Computed Poisson's ratio, longitudinal speed of sound and band gap in a set of crystals that contain silicon

Listed here are 8 crystals that contain silicon together with their Poisson's ratio, longitudinal speed of sound and band gap. The values were computed with GFN1-xTB in tblite 0.8.0.

```
crystal            Poisson's ratio  longitudinal speed of sound (km/s)  band gap (eV)
Si4PbC5 (I-4)               0.2364                                8.13           2.24
ZrSi4GeN8 (F-43m)           0.2944                                8.41           1.96
Si5Ge6Sn (C2)               0.2940                                5.53           0.37
TiSi5N8 (R-3m)              0.2234                               10.67           0.33
SiGe2 (P3m1)                0.2861                                5.48           0.32
Si5Ge6Sn (P3m1)             0.2984                                5.38           0.00
Si5Ge4SnC2 (Cm)             0.2902                                6.03           0.00
Si3Ge3SnC (R3m)             0.3659                                5.35           0.00
```

As a tendency, the crystals whose longitudinal speed of sound is higher also show a larger band gap. Against the tendency, TiSi5N8 shows a higher longitudinal speed of sound than Si4PbC5 (10.67 km/s against 8.13 km/s) together with a smaller band gap (0.33 eV against 2.24 eV). For the 4 entries that contain tin, the mean band gap comes to 0.09 eV. The rest of the table averages 1.21 eV.

It should be recorded that calculations of this type do not settle whether the crystals can be made, and some have not been made.